### Computed maximum atomic spin moment and density of states near the Fermi level for point defects in crystals that contain oxygen

The following table gives calculated values for 8 point defects in crystals that contain oxygen. The maximum atomic spin moment and density of states near the Fermi level were computed with PBE, and all runs were performed with VASP.

```json
[
  {"crystal": "TiIr2RuO8", "crystal structure": "Pmmm", "defect": "Ru-on-Ir antisite (site 2 of 2), cell of 24 atoms", "max. spin moment of an atom (μB)": 0.29, "DOS within 0.4 eV of the Fermi level (states/eV per atom)": 0.5},
  {"crystal": "AlCuSnO4", "crystal structure": "Imma", "defect": "12.5% N", "max. spin moment of an atom (μB)": 0.34, "DOS within 0.4 eV of the Fermi level (states/eV per atom)": 0.2},
  {"crystal": "Cu4SiGeO8", "crystal structure": "I-4", "defect": "6.25% N", "max. spin moment of an atom (μB)": 0.58, "DOS within 0.4 eV of the Fermi level (states/eV per atom)": 0.7},
  {"crystal": "TiV3O8", "crystal structure": "P2/m", "defect": "12.5% P", "max. spin moment of an atom (μB)": 1.57, "DOS within 0.4 eV of the Fermi level (states/eV per atom)": 0.4},
  {"crystal": "TaVO4", "crystal structure": "Cmmm", "defect": "V-on-Ta antisite, cell of 24 atoms", "max. spin moment of an atom (μB)": 1.66, "DOS within 0.4 eV of the Fermi level (states/eV per atom)": 0.5},
  {"crystal": "Ba2VSbO6", "crystal structure": "P4/mmm", "defect": "Cu interstitial, cell of 31 atoms", "max. spin moment of an atom (μB)": 1.48, "DOS within 0.4 eV of the Fermi level (states/eV per atom)": 0.3},
  {"crystal": "VMnO4", "crystal structure": "Pmn2_1", "defect": "O vacancy (next to 2 Mn and 1 V), cell of 23 atoms", "max. spin moment of an atom (μB)": 3.23, "DOS within 0.4 eV of the Fermi level (states/eV per atom)": 0.4},
  {"crystal": "GaInCuO4", "crystal structure": "R3m", "defect": "In vacancy, cell of 27 atoms", "max. spin moment of an atom (μB)": 0.58, "DOS within 0.4 eV of the Fermi level (states/eV per atom)": 0.4}
]
```

The values of density of states near the Fermi level are bounded by those of Cu4SiGeO8 with 6.25% N and AlCuSnO4 with 12.5% N, at 0.7 states/eV per atom and 0.2 states/eV per atom respectively. The data do not show any evident connection between the density of states near the Fermi level and the maximum atomic spin moment.